# Point defects in crystals that contain germanium compared by maximum atomic spin moment and maximum gap near the Fermi level

The table below lists the maximum atomic spin moment and maximum gap near the Fermi level of 12 point defects in crystals that contain germanium, all calculated with PW91 in SIESTA 5.4.2. The structures used here were not relaxed with the same method: they had been relaxed with PBEsol beforehand.

```
crystal     crystal structure                                      defect  max. spin moment of an atom (μB)  max. gap near the Fermi level (eV)
SiGe2Sn3N8                 Pm                                     12.5% C                               0.6                                0.31
Ge2SiN4                    Cc            N interstitial, cell of 29 atoms                               0.4                                0.91
Si2GeSnO8                Cmmm                  Bi-doped, cell of 48 atoms                               0.2                                0.92
Si3Ge3N8                   Pm                                     12.5% O                               0.4                                0.96
La3CuGeSe7               P6_3                  Sb-doped, cell of 24 atoms                               0.4                                1.01
MgZnGeSnO6                 R3                  Ag-doped, cell of 40 atoms                               0.4                                1.13
SiGe3N4O2                  P1   N vacancy (site 1 of 4), cell of 29 atoms                               0.3                                1.47
Ge3N4                   I-43d            F interstitial, cell of 29 atoms                               0.1                                1.67
ZnGeO3                    R-3                  In-doped, cell of 40 atoms                               0.1                                2.15
Si5GeN8                    Pm  Si vacancy (site 4 of 5), cell of 27 atoms                               0.8                                2.90
MgGeO3                    R-3                Ge vacancy, cell of 39 atoms                               0.6                                3.08
Mg2GeSnO6                  R3         Mg-on-Ge antisite, cell of 40 atoms                               0.2                                3.15
```

Of the crystals in the table, the Mg-on-Ge antisite in Mg2GeSnO6 has the largest maximum gap near the Fermi level, 3.15 eV, and SiGe2Sn3N8 with 12.5% C has the smallest, 0.31 eV. For these crystals, the maximum atomic spin moment and the maximum gap near the Fermi level appear to vary independently of each other. The 3 crystals that contain magnesium have a mean maximum gap near the Fermi level of 2.45 eV, the others one of 1.37 eV.